## Computed birefringence and heat capacity at 300 K for crystals of space group I-42d

The following table gives birefringence and heat capacity at 300 K for 10 crystals of space group I-42d. The values were obtained with PBEsol, as implemented in VASP.

| crystal | birefringence, extraordinary less ordinary index | isobaric heat capacity at 300 K (J/(K·mol of atoms)) |
|---|---|---|
| AlAgS2 | −0.068 | 21.98 |
| Be2TeSe | 0.004 | 20.29 |
| SiO2 | 0.003 | 15.15 |
| NaPN2 | −0.015 | 16.17 |
| CO2 | −0.008 | 11.22 |
| AlCuS2 | −0.015 | 21.71 |
| Mg2TeSe | 0.005 | 23.28 |
| ScInN2 | 0.012 | 19.21 |
| GeSe2 | 0.100 | 23.61 |
| GeO2 | 0.012 | 17.80 |

Among these crystals, the birefringence is highest for GeSe2, at 0.100, and lowest for AlAgS2, at -0.068. The birefringence does not follow the heat capacity at 300 K in any clear way here. With nearly equal heat capacity at 300 K, 23.28 J/(K·mol of atoms) for Mg2TeSe and 23.61 J/(K·mol of atoms) for GeSe2, the two crystals still differ clearly in birefringence, 0.005 compared with 0.100. The mean birefringence is 0.036 for the 3 crystals that contain selenium and -0.011 for all others. The series CO2 -0.008, SiO2 0.003, GeO2 0.012 differs in one element only, taken down its group, and the birefringence increases throughout.